Calculations with PBE in GPAW 26.7.0 gave Fermi velocity and volume per atom for 15 crystals of two elements. The results are listed below.

| crystal | mean Fermi velocity (×10⁵ m/s) | volume per atom (Å³) |
|---|---|---|
| NaTl (Fd-3m) | 6.7 | 27.91 |
| AgSe (zinc blende) | 4.8 | 26.48 |
| NaSi (rock salt) | 6.3 | 25.35 |
| AgSn2 (P6/mmm) | 9.2 | 24.74 |
| TaSn (P-3m1) | 3.8 | 24.70 |
| TiTa (WC type) | 3.0 | 18.04 |
| AuPt (P4/mmm) | 4.9 | 16.85 |
| ZnAl (R-3m) | 14.4 | 15.84 |
| Pd2Si (antifluorite) | 5.5 | 15.73 |
| ReMo (CsCl type) | 6.0 | 15.37 |
| NbCr (R-3m) | 4.3 | 15.34 |
| CuPt (Cmmm) | 7.3 | 14.26 |
| FeCu3 (Fm-3m) | 4.4 | 12.18 |
| V2O (C222) | 1.8 | 11.31 |
| WB2 (P6/mmm) | 7.2 | 8.85 |

NaTl has the largest volume per atom in the table, 27.91 Å³. The smallest volume per atom belongs to WB2, with 8.85 Å³. Sorting by volume per atom gives no clear order in the Fermi velocity. For AgSn2 and TaSn, the volume per atom is close: 24.74 Å³ and 24.70 Å³. The Fermi velocity, however, is 9.2 ×10⁵ m/s for AgSn2 and 3.8 ×10⁵ m/s for TaSn. With PBE, calculated volumes usually exceed measured ones slightly. The densities come out slightly low.